Using VASP with PBEsol, we obtained the density and lattice parameter c of 9 crystals of space group P422 that contain silicon, listed in the table below.

```
crystal     density (g/cm³)   c (Å)
CoNiW8Si2            16.195  4.8343
CoCuW8Si2            16.123  4.8800
CoPdW8Si2            16.146  4.8814
CoPtW8Si2            16.875  4.8939
Nb8GaNi2Si            8.410  4.9371
Nb8AlNi2Si            7.997  4.9406
Nb8Ni2SiSn            8.479  5.0504
Nb8Ni2SiSb            8.509  5.0730
ZrHfSi2S8             4.493  5.4790
```

ZrHfSi2S8 reaches the largest lattice parameter c in the table (5.4790 Å), while CoNiW8Si2 has the smallest (4.8343 Å). In most pairs of crystals, the one with the higher density has the smaller lattice parameter c.

An exception appears between CoPtW8Si2 (density 16.875 g/cm³, lattice parameter c 4.8939 Å) and CoCuW8Si2 (density 16.123 g/cm³, lattice parameter c 4.8800 Å). The density is higher for CoPtW8Si2, but its lattice parameter c is larger. Along CoNiW8Si2 4.8343 Å, CoPdW8Si2 4.8814 Å, CoPtW8Si2 4.8939 Å, where a single element moves down its group, the lattice parameter c rises steadily. Averaged over the 4 crystals that contain tungsten, the lattice parameter c is 4.8724 Å. The remaining crystals average 5.0960 Å.